Table: density, shear modulus and volume per atom for crystals that contain nickel

We look at 10 crystals that contain nickel in this table. The columns hold the density, shear modulus and volume per atom. Every value was calculated with MACE using MACE-MPA-0.

| crystal | density (g/cm³) | shear modulus (GPa) | volume per atom (Å³) |
|---|---|---|---|
| CoNiIr2Ru4 (P4/mmm) | 14.1 | 180 | 13.374 |
| CoNi2Pt (P4mm) | 12.5 | 99 | 12.339 |
| NiIrSi (Amm2) | 12.0 | 50 | 12.872 |
| NiTc3 (Cu3Au type) | 10.8 | 118 | 13.506 |
| Ni3Ag3Sn2 (Amm2) | 9.5 | 27 | 16.166 |
| In2NiCuAg4 (Pmm2) | 9.5 | 23 | 17.183 |
| Ni2PdSn4 (P1) | 8.6 | 39 | 19.308 |
| Ni2RhTe4 (C2/m) | 8.1 | 31 | 21.460 |
| Ni4Pd4Si5Ge3 (Pm) | 7.5 | 57 | 14.016 |
| Co3Ni2Si10 (C2/m) | 4.9 | 68 | 13.103 |

For CoNiIr2Ru4 the shear modulus is 180 GPa. No crystal in the table goes above that. For In2NiCuAg4 it is 23 GPa, and none goes below. A rough rule holds in this set. A higher shear modulus tends to come with a smaller volume per atom. Treat it as a tendency only. Not every pair follows the trend. For NiTc3 the shear modulus is 118 GPa and the volume per atom is 13.506 Å³. For NiIrSi they are 50 GPa and 12.872 Å³. So NiTc3 has the higher shear modulus, but its volume per atom is larger. Split the table in two. The 3 crystals that contain cobalt have a mean shear modulus of 116 GPa. The others have a mean of 49 GPa.